Using the unnamed code, the Young's modulus and effective electron mass were calculated at the PBE+D3(BJ) level for 8 crystals of space group P2/m, and the values are summarised in the following table.

| crystal | Young's modulus (GPa) | electron mass (mₑ) |
|---|---|---|
| Bi4Se3S3 | 57.64 | 0.2 |
| CaCdBr4 | 21.65 | 0.4 |
| HfPtS4 | 62.49 | 0.4 |
| TaAsBr8 | 23.49 | 0.5 |
| CaCdCl4 | 23.25 | 0.5 |
| Al2PBrCl2 | 18.75 | 0.6 |
| CaCdI4 | 20.44 | 0.6 |
| GaCuCl4 | 15.93 | 0.7 |

A larger effective electron mass is, on the whole, accompanied by a lower Young's modulus. This tendency is not without exceptions. TaAsBr8 has a larger effective electron mass than CaCdBr4 (0.5 mₑ against 0.4 mₑ), yet its Young's modulus is higher (23.49 GPa against 21.65 GPa).